## Band gaps for a set of crystals of space group Pmmn that contain oxygen

Listed below are the band gaps of 8 crystals of space group Pmmn that contain oxygen, as calculated in VASP with SCAN. Prior to these calculations, the crystal structures were relaxed with PBEsol. Whereas the other quantities were calculated, the mean atomic mass is fixed by the chemical formula.

| crystal | band gap (eV) | mean atomic mass (u) |
|---|---|---|
| Ta2O5 | 2.598 | 63 |
| SrFe2S2O | 0.000 | 47 |
| HfSnO4 | 2.506 | 60 |
| ZrHfO4 | 4.764 | 56 |
| BaFe2S2O | 0.000 | 55 |
| CaFe2S2O | 0.000 | 39 |
| Fe2PbS2O | 0.000 | 67 |
| HfTiO4 | 2.706 | 48 |

Separating the 4 crystals that contain sulfur from the remainder gives mean values of the band gap of 0.000 eV and 3.143 eV, respectively. The mean atomic mass does not appear to follow the band gap in any consistent way across this set of crystals. Some of the crystals considered here exist only on paper, and calculations of this kind cannot reveal which of them can be made.